The following table holds calculated elastic constant C12, estimated Vickers hardness and elastic constant C11 for 6 crystals that contain indium. We run all calculations with SG4 in VASP.

| crystal | structure | C12 (GPa) | estimated Vickers hardness (GPa) | C11 (GPa) |
|---|---|---|---|---|
| Ga2In5Sb7 | R3m | 32 | 3.1 | 75 |
| InSb | zinc blende | 34 | 3.0 | 61 |
| InAs | zinc blende | 45 | 3.9 | 78 |
| Ga3InSb4 | P-43m | 37 | 3.7 | 73 |
| Ga2In5N7 | R3m | 101 | 8.6 | 233 |
| Ga2In5As7 | R3m | 40 | 4.1 | 99 |

Of all crystals in the table, Ga2In5N7 has the highest estimated Vickers hardness (8.6 GPa) and InSb the lowest (3.0 GPa). The table shows a tendency for elastic constant C11 and estimated Vickers hardness to rise together. The tendency does not hold for Ga2In5Sb7 and Ga3InSb4. With 75 GPa against 73 GPa, Ga2In5Sb7 has the higher elastic constant C11, yet its estimated Vickers hardness (3.1 GPa) is lower than that of Ga3InSb4 (3.7 GPa). The 3 crystals that contain antimony have a mean estimated Vickers hardness of 3.3 GPa, the others one of 5.5 GPa.